The table lists maximum atomic spin moment, change in volume per atom and distance to the site's neighbours for 6 point defects in crystals that contain oxygen, calculated with PBEsol in VASP 6.6.1.

```
crystal,crystal structure,defect,max. spin moment of an atom (μB),change in volume (%),mean distance to neighbours (Å)
La3FeO6,Cmc2_1,8.33% N,3.74,0.28,1.735
WMoO6,P4/n,8.33% N,0.31,4.41,1.749
Fe3O4,Fd-3m,"Co-doped, cell of 28 atoms",3.42,-0.83,1.848
CoPtO2,R-3m,25% N,0.39,-0.72,1.878
Al4GeO8,C2/m,"Mg-doped, cell of 26 atoms",0.19,2.30,2.044
LiTaO3,R3c,8.33% N,0.50,1.18,2.140
```

The change in volume per atom and the maximum atomic spin moment tend to move in opposite directions: a larger change in volume per atom usually comes with a smaller maximum atomic spin moment. The tendency does not hold for La3FeO6 with 8.33% N and Co-doped Fe3O4. The change in volume per atom of La3FeO6 with 8.33% N is larger, at 0.28 % against -0.83 %, but its maximum atomic spin moment is larger: 3.74 μB against 3.42 μB.